For 14 crystals of space group I-4 that contain oxygen, band gaps were computed. The method was mBJ, and the program was VASP. The table shows the results. These calculations start from structures relaxed with another method, r2SCAN. The column for mean atomic mass is not a result of the calculations. It is taken from the formula.

```
crystal,mean atomic mass (u),band gap (eV)
CaMgNi4O8,30.5,1.13
TaVAl2O8,34.5,2.74
ScTaVAlO8,36.0,2.98
Sc2TaVO8,37.5,3.15
LaYV2O8,38.1,3.55
ZrHfNbAlO8,43.1,3.78
KLaZrSnO6,48.4,4.08
NaScW2O8,47.0,4.20
HfGe2SnO8,47.5,4.26
BaMgZrHfO6,52.7,5.02
SrCaTaGaO6,47.4,5.45
ZrHfGe2O8,45.2,5.48
SnSiO4,35.1,5.62
SiGeO4,27.5,7.68
```

No clear link between the band gap and the mean atomic mass appears here. For the 3 crystals that contain germanium, the band gap averages 5.81 eV. For the remaining crystals it averages 3.79 eV. SiGeO4 has the largest band gap in the table, 7.68 eV. The smallest band gap belongs to CaMgNi4O8, with 1.13 eV.